**Crystals of space group P4/nmm compared by Fermi velocity, formation energy and density of states near the Fermi level**

We calculated the Fermi velocity, formation energy and density of states near the Fermi level of 8 crystals of space group P4/nmm with PBE, using GPAW, and collected the results in the table below. The mean atomic mass needs no calculation of this kind, since the formula fixes it.

\begin{tabular}{lrrrr}
\hline
crystal & mean Fermi velocity (×10⁵ m/s) & formation energy (eV/atom) & DOS within 0.2 eV of the Fermi level (states/eV per atom) & mean atomic mass (u) \\
\hline
GaBi & 6.40 & 0.03 & 0.320 & 139.35 \\
CuW & 4.06 & 0.34 & 0.586 & 123.69 \\
TaMo & 7.01 & -0.13 & 0.606 & 138.45 \\
TiGe & 4.31 & -0.42 & 0.639 & 60.25 \\
TaRe & 3.64 & -0.15 & 0.671 & 183.58 \\
TaCu & 3.16 & 0.14 & 0.946 & 122.25 \\
NbCu & 3.07 & 0.14 & 0.988 & 78.23 \\
TiNi & 1.95 & -0.31 & 1.233 & 53.28 \\
\hline
\end{tabular}

The Fermi velocity is highest for TaMo (7.01 ×10⁵ m/s) and lowest for TiNi (1.95 ×10⁵ m/s). On the whole, the Fermi velocity goes down as the density of states near the Fermi level goes up: where the density of states near the Fermi level is higher, the Fermi velocity is mostly lower. One exception is TaMo compared with GaBi: TaMo has the higher density of states near the Fermi level of the two (0.606 states/eV per atom against 0.320 states/eV per atom), yet its Fermi velocity is higher (7.01 ×10⁵ m/s against 6.40 ×10⁵ m/s).